Table of work function and maximum atomic spin moment for films that contain nickel

The table lists the work function and maximum atomic spin moment of 11 films that contain nickel. All values were calculated with LDA in GPAW.

```json
[
  {"crystal": "MnZn2Ni(110)", "crystal structure": "P4/mmm", "film": "3.7 Å", "work function (eV)": 4.70, "max. spin moment of an atom (μB)": 2.972},
  {"crystal": "Fe3CoNiPd(010)", "crystal structure": "Amm2", "film": "3.6 Å", "work function (eV)": 5.01, "max. spin moment of an atom (μB)": 2.788},
  {"crystal": "MnAl2Ni(110)", "crystal structure": "P4/mmm", "film": "7.8 Å", "work function (eV)": 4.87, "max. spin moment of an atom (μB)": 2.489},
  {"crystal": "FeNi4(001)", "crystal structure": "Immm", "film": "6.1 Å", "work function (eV)": 4.98, "max. spin moment of an atom (μB)": 2.429},
  {"crystal": "FeNi(0001)", "crystal structure": "–", "film": "8 Å, Fe at the surface", "work function (eV)": 5.66, "max. spin moment of an atom (μB)": 2.121},
  {"crystal": "CoNi2CuPt2(001)", "crystal structure": "–", "film": "12 Å, Co at the surface", "work function (eV)": 5.64, "max. spin moment of an atom (μB)": 1.688},
  {"crystal": "NiWO4(001)", "crystal structure": "P2/c", "film": "7.3 Å", "work function (eV)": 6.16, "max. spin moment of an atom (μB)": 1.437},
  {"crystal": "In2CoNi(110)", "crystal structure": "P4/mmm", "film": "4.3 Å", "work function (eV)": 4.65, "max. spin moment of an atom (μB)": 0.972},
  {"crystal": "NiPd(0001)", "crystal structure": "–", "film": "8 Å, Pd at the surface", "work function (eV)": 5.54, "max. spin moment of an atom (μB)": 0.769},
  {"crystal": "NiCu(0001)", "crystal structure": "–", "film": "8 Å, Cu at the surface", "work function (eV)": 5.32, "max. spin moment of an atom (μB)": 0.366},
  {"crystal": "Ni2CuAg(001)", "crystal structure": "–", "film": "8 Å, Ag at the surface", "work function (eV)": 4.75, "max. spin moment of an atom (μB)": 0.346}
]
```

The largest value of the maximum atomic spin moment is 2.972 μB, for MnZn2Ni(110). The smallest is 0.346 μB, for Ni2CuAg(001). No clear tendency connects the maximum atomic spin moment with the work function in these crystals. The 3 crystals that contain copper have a mean maximum atomic spin moment of 0.800 μB. The others have a mean of 1.997 μB.